## Calculated electron affinity, minimum direct gap and ionisation energy of films with (010) faces

With GPAW, the electron affinity, minimum direct gap and ionisation energy were computed at the RPBE level for 11 films with (010) faces, which are collected in the following table. The geometries are those obtained from an earlier relaxation with PBEsol.

```
crystal	crystal structure	film	electron affinity (eV)	minimum direct gap (eV)	ionisation energy (eV)
GaIn2As2P(010)	Cm	6.2 Å	4.46	0.937	5.0
GaInN2(010)	Cm	6.7 Å	4.37	1.034	5.4
GeSnO4(010)	Cmmm	9.8 Å	5.97	1.071	7.0
AlGa2Sb3(010)	Imm2	13.0 Å	3.73	1.206	4.4
Al5As2P3(010)	Imm2	9.8 Å	4.55	1.257	5.5
AlGa3As2P2(010)	Cm	7.9 Å	3.88	1.612	5.1
AlIn2P3(010)	Imm2	12.2 Å	3.84	1.704	5.2
Ga4Sb2AsP(010)	Cm	4.1 Å	3.37	1.707	4.8
AlInAsP(010)	Cc	4.1 Å	3.36	2.124	5.3
HfTiO4(010)	P2_12_12	5.1 Å	3.64	2.962	6.6
BaCSNCl(010)	P2_1/m	4.6 Å	2.05	4.270	6.3
```

- Among the listed crystals, the minimum direct gap of BaCSNCl(010) is largest and that of GaIn2As2P(010) is smallest, with 4.270 eV and 0.937 eV respectively.
- In general, a larger electron affinity goes with a smaller minimum direct gap in this table, although the relation does not hold for every pair.
- One deviation is found for GeSnO4(010) and GaIn2As2P(010). The electron affinity is 5.97 eV for GeSnO4(010) and 4.46 eV for GaIn2As2P(010), while the minimum direct gap is 1.071 eV and 0.937 eV, so the minimum direct gap of GeSnO4(010) is larger despite its larger electron affinity.
- An additional exception is observed when Al5As2P3(010) is compared with GaInN2(010). The electron affinity of Al5As2P3(010) is larger (4.55 eV against 4.37 eV), whereas its minimum direct gap (1.257 eV) is larger than that of GaInN2(010) (1.034 eV).
- Averaged over the 5 crystals that contain gallium, the minimum direct gap is 1.299 eV. For the other crystals the average is 2.231 eV.